The table below lists the mean nearest-neighbour distance and surface energy of 10 films with (110) faces that contain carbon, all calculated with PET-MAD-S 1.6 in UPET.

```
crystal       crystal structure    film  mean nearest-neighbour distance (Å)  surface energy (J/m²)
LaC2(110)                I4/mmm  16.5 Å                               1.7384                  0.619
TiVCN(110)               P4/mmm   8.3 Å                               2.0184                  1.351
TaNbC2(110)              P4/mmm  11.2 Å                               2.1547                  1.471
MoC(110)            zinc blende   4.9 Å                               1.9715                  1.629
TiNbC2(110)              P4/mmm   8.8 Å                               2.1287                  1.683
TiTaC2(110)              P4/mmm  10.9 Å                               2.1372                  1.773
Hf2TiC3(110)             I4/mmm   4.5 Å                               2.1586                  1.895
TaC(110)            zinc blende  11.9 Å                               2.0541                  2.492
ZrC(110)              rock salt   8.3 Å                               2.2679                  3.507
HfC(110)              rock salt  11.3 Å                               2.2550                  3.775
```

A higher surface energy tended to go with a larger mean nearest-neighbour distance in this set. Against this tendency, TaC(110) had a higher surface energy than TaNbC2(110) (2.492 J/m² against 1.471 J/m²) but a mean nearest-neighbour distance that was smaller (2.0541 Å against 2.1547 Å). The largest mean nearest-neighbour distance in the table was found for ZrC(110) (2.2679 Å), the smallest mean nearest-neighbour distance for LaC2(110) (1.7384 Å).